# Calculated values of density and band gap across crystals that contain lithium

The table that follows reports the density and band gap of 9 crystals that contain lithium, each calculated with PBEsol in VASP 6.6.1. Band gaps calculated with PBEsol are usually smaller than measured ones. Calculations of this kind do not show whether all of these crystals can be made, and some of them exist only on paper.

```
crystal,structure,density (g/cm³),band gap (eV)
Li2Nb3TeS6,Amm2,4.43,0.000
NaLiAl2O4,C222_1,2.64,4.055
LiAgSe,P2_1,5.91,0.000
LiSnSb,Cmc2_1,5.62,0.000
SrLi4Se2Cl2,P4/mmm,2.72,2.849
LiNb2AgN3F3,C2,5.19,1.224
Li2Ga2TeSe3,C2,4.39,1.951
LiAgO,half-Heusler,5.81,0.000
LiCdPd2,Heusler,9.11,0.000
```

There is a broad tendency for the density to be lower in crystals whose band gap is larger. The trend does not hold for LiNb2AgN3F3 and Li2Nb3TeS6. Although the band gap of LiNb2AgN3F3, 1.224 eV, is larger than that of Li2Nb3TeS6, 0.000 eV, its density is higher, at 5.19 g/cm³ against 4.43 g/cm³. The highest density in the table belongs to LiCdPd2 (9.11 g/cm³), and the lowest belongs to NaLiAl2O4 (2.64 g/cm³).